The work function, surface energy and mean nearest-neighbour distance given here for 14 films with (10-11) faces came from PBEsol calculations run in GPAW 26.7.0.

```json
[
  {"crystal": "SiC2(10-11)", "crystal structure": "P-3m1", "film": "11.9 Å", "work function (eV)": 4.469, "surface energy (J/m²)": 2.14, "mean nearest-neighbour distance (Å)": 1.6188},
  {"crystal": "ScB2(10-11)", "crystal structure": "P6/mmm", "film": "10.7 Å", "work function (eV)": 3.798, "surface energy (J/m²)": 2.63, "mean nearest-neighbour distance (Å)": 1.9825},
  {"crystal": "Ta2NbC3(10-11)", "crystal structure": "P-62m", "film": "5.0 Å", "work function (eV)": 4.845, "surface energy (J/m²)": 2.44, "mean nearest-neighbour distance (Å)": 2.0322},
  {"crystal": "HfCu2P2(10-11)", "crystal structure": "P-3m1", "film": "8.6 Å", "work function (eV)": 5.268, "surface energy (J/m²)": 1.84, "mean nearest-neighbour distance (Å)": 2.3255},
  {"crystal": "Y2C(10-11)", "crystal structure": "R-3m", "film": "9.1 Å", "work function (eV)": 2.757, "surface energy (J/m²)": 1.28, "mean nearest-neighbour distance (Å)": 2.3697},
  {"crystal": "PtTe(10-11)", "crystal structure": "R-3m", "film": "6.8 Å", "work function (eV)": 4.378, "surface energy (J/m²)": 0.68, "mean nearest-neighbour distance (Å)": 2.5859},
  {"crystal": "Al(10-11)", "crystal structure": "R-3m", "film": "5.8 Å", "work function (eV)": 4.353, "surface energy (J/m²)": 0.76, "mean nearest-neighbour distance (Å)": 2.6229},
  {"crystal": "LaCu2(10-11)", "crystal structure": "P6/mmm", "film": "13.2 Å", "work function (eV)": 3.243, "surface energy (J/m²)": 1.06, "mean nearest-neighbour distance (Å)": 2.6281},
  {"crystal": "Te(10-11)", "crystal structure": "P3_121", "film": "5.3 Å", "work function (eV)": 5.061, "surface energy (J/m²)": 0.60, "mean nearest-neighbour distance (Å)": 2.6969},
  {"crystal": "BaGe3(10-11)", "crystal structure": "P6_3/mmc", "film": "7.7 Å", "work function (eV)": 3.755, "surface energy (J/m²)": 0.49, "mean nearest-neighbour distance (Å)": 2.7904},
  {"crystal": "Ge(10-11)", "crystal structure": "P6_3/mmc", "film": "9.3 Å", "work function (eV)": 4.388, "surface energy (J/m²)": 0.51, "mean nearest-neighbour distance (Å)": 2.7908},
  {"crystal": "Sc(10-11)", "crystal structure": "hcp", "film": "5.0 Å", "work function (eV)": 3.372, "surface energy (J/m²)": 1.29, "mean nearest-neighbour distance (Å)": 3.0188},
  {"crystal": "Ba2P(10-11)", "crystal structure": "R-3m", "film": "15.6 Å", "work function (eV)": 2.007, "surface energy (J/m²)": 0.39, "mean nearest-neighbour distance (Å)": 3.0896},
  {"crystal": "Y(10-11)", "crystal structure": "hcp", "film": "8.2 Å", "work function (eV)": 3.208, "surface energy (J/m²)": 1.09, "mean nearest-neighbour distance (Å)": 3.3956}
]
```

At the two ends of the range of surface energy stood ScB2(10-11) with 2.63 J/m² and Ba2P(10-11) with 0.39 J/m². Where the surface energy was higher, the mean nearest-neighbour distance was mostly smaller. An example that did not follow was Sc(10-11) against PtTe(10-11). The surface energy was 1.29 J/m² for Sc(10-11) and 0.68 J/m² for PtTe(10-11), yet the mean nearest-neighbour distance of Sc(10-11) (3.0188 Å) was larger than that of PtTe(10-11) (2.5859 Å). Averaged over the 3 crystals that contain carbon, the surface energy was 1.95 J/m². For the remaining crystals the mean was 1.03 J/m².